The table below lists the maximum atomic spin moment and density of 13 crystals of three elements, calculated with vdW-DF-cx in VASP.

```
crystal,max. spin moment of an atom (μB),density (g/cm³)
MnFe2Co (Pmmm),2.420,8.56
MgCu3O4 (P-43m),0.425,5.05
VCo2Si (Heusler),0.919,7.40
CrAuTe2 (P-3m1),3.122,9.15
MnCo2Si (Heusler),2.938,7.71
LiCrTe2 (P-3m1),3.025,5.81
MnFe2Ni (Pmmm),2.775,8.33
Fe2Co3Ni3 (P-4m2),2.666,9.08
CrCuTe2 (P-3m1),3.081,7.40
Fe2Ni3Pt3 (P-4m2),3.022,14.28
CrAgTe2 (P-3m1),3.129,7.46
BaMn2In2 (I4/mmm),3.712,6.33
BaMn2Pb2 (I4/mmm),3.622,8.39
```

- Whatever the maximum atomic spin moment, the density varies without any evident dependence on it in this set.
- At 14.28 g/cm³, the density of Fe2Ni3Pt3 is the highest listed, whereas that of MgCu3O4, at 5.05 g/cm³, is the lowest.
- A mean density of 10.56 g/cm³ is found for the 3 crystals that contain nickel, compared with 7.33 g/cm³ for all other entries.